# Calculated mean nearest-neighbour distance, density and elastic constant C11 for crystals of three elements

Below are the mean nearest-neighbour distance, density and elastic constant C11 of 16 crystals of three elements. Each value was computed with GFN1-xTB in tblite 0.8.0.

```json
[
  {"crystal": "Ga5SbAs4", "structure": "I-4m2", "mean nearest-neighbour distance (Å)": 2.519, "density (g/cm³)": 5.10, "C11 (GPa)": 97.66},
  {"crystal": "Al2GaP3", "structure": "P3m1", "mean nearest-neighbour distance (Å)": 2.408, "density (g/cm³)": 2.75, "C11 (GPa)": 121.34},
  {"crystal": "Ag3AuCl4", "structure": "P-43m", "mean nearest-neighbour distance (Å)": 2.621, "density (g/cm³)": 4.96, "C11 (GPa)": 47.62},
  {"crystal": "Al4AsP3", "structure": "I-42m", "mean nearest-neighbour distance (Å)": 2.395, "density (g/cm³)": 2.67, "C11 (GPa)": 101.19},
  {"crystal": "InBi3Te3", "structure": "R3m", "mean nearest-neighbour distance (Å)": 2.995, "density (g/cm³)": 8.79, "C11 (GPa)": 72.21},
  {"crystal": "Ga7As5P2", "structure": "R3m", "mean nearest-neighbour distance (Å)": 2.470, "density (g/cm³)": 4.66, "C11 (GPa)": 107.92},
  {"crystal": "Be4Te3Se", "structure": "P-4m2", "mean nearest-neighbour distance (Å)": 2.353, "density (g/cm³)": 5.07, "C11 (GPa)": 176.00},
  {"crystal": "Be4CdTe5", "structure": "I-4m2", "mean nearest-neighbour distance (Å)": 2.449, "density (g/cm³)": 5.52, "C11 (GPa)": 144.19},
  {"crystal": "In4SbP3", "structure": "P-43m", "mean nearest-neighbour distance (Å)": 2.617, "density (g/cm³)": 4.96, "C11 (GPa)": 78.51},
  {"crystal": "B2AsP", "structure": "P-4m2", "mean nearest-neighbour distance (Å)": 2.004, "density (g/cm³)": 4.22, "C11 (GPa)": 349.60},
  {"crystal": "Al2AsP", "structure": "P-4m2", "mean nearest-neighbour distance (Å)": 2.392, "density (g/cm³)": 3.09, "C11 (GPa)": 122.17},
  {"crystal": "Al3GaP4", "structure": "P-43m", "mean nearest-neighbour distance (Å)": 2.407, "density (g/cm³)": 2.63, "C11 (GPa)": 91.91},
  {"crystal": "GaAlP2", "structure": "P3m1", "mean nearest-neighbour distance (Å)": 2.411, "density (g/cm³)": 3.00, "C11 (GPa)": 123.89},
  {"crystal": "LiCdC12", "structure": "P6/mmm", "mean nearest-neighbour distance (Å)": 1.651, "density (g/cm³)": 2.64, "C11 (GPa)": 681.87},
  {"crystal": "AlB3P4", "structure": "P-4m2", "mean nearest-neighbour distance (Å)": 2.067, "density (g/cm³)": 2.69, "C11 (GPa)": 257.51},
  {"crystal": "MgAg6Cl8", "structure": "Fm-3m", "mean nearest-neighbour distance (Å)": 2.608, "density (g/cm³)": 4.77, "C11 (GPa)": 91.79}
]
```

The elastic constant C11 is highest for LiCdC12 (681.87 GPa) and lowest for Ag3AuCl4 (47.62 GPa). There is a general tendency for the mean nearest-neighbour distance to be smaller where the elastic constant C11 is higher. Compare Be4CdTe5 (elastic constant C11 144.19 GPa, mean nearest-neighbour distance 2.449 Å) with Al4AsP3 (elastic constant C11 101.19 GPa, mean nearest-neighbour distance 2.395 Å). The elastic constant C11 is higher for Be4CdTe5, but the mean nearest-neighbour distance is larger, contrary to the tendency.